### The maximum atomic spin moment and maximum gap near the Fermi level of point defects in crystals that contain germanium

I ran WC calculations in SIESTA 5.4.2 for 7 point defects in crystals that contain germanium, and the table below gives the maximum atomic spin moment and maximum gap near the Fermi level that came out of them. The geometries come from an earlier relaxation with PBEsol, not from these calculations.

| crystal | crystal structure | defect | max. spin moment of an atom (μB) | max. gap near the Fermi level (eV) |
|---|---|---|---|---|
| Zr2SiGeO8 | I-4 | Zr vacancy (site 2 of 2), cell of 23 atoms | 0.73 | 3.09 |
| Si3Ge3N8 | C2 | Si vacancy (site 1 of 2), cell of 27 atoms | 0.62 | 2.16 |
| Sr2GeS4 | P2_1/m | Lu-doped, cell of 28 atoms | 0.21 | 1.06 |
| Ge3N4 | P6_3/m | Ge vacancy, cell of 27 atoms | 0.91 | 1.15 |
| Si2GeN4 | P2_1/m | C-doped, cell of 28 atoms | 0.56 | 2.68 |
| GeNi2O4 | spinel | H interstitial, cell of 29 atoms | 1.51 | 0.43 |
| ZnCdGe2O6 | R3 | Zn vacancy, cell of 39 atoms | 0.14 | 2.07 |

The H interstitial in GeNi2O4 comes out with the largest maximum atomic spin moment in the table (1.51 μB), and the Zn vacancy in ZnCdGe2O6 with the smallest maximum atomic spin moment (0.14 μB). Between the maximum atomic spin moment and the maximum gap near the Fermi level I can see no clear relation in this table.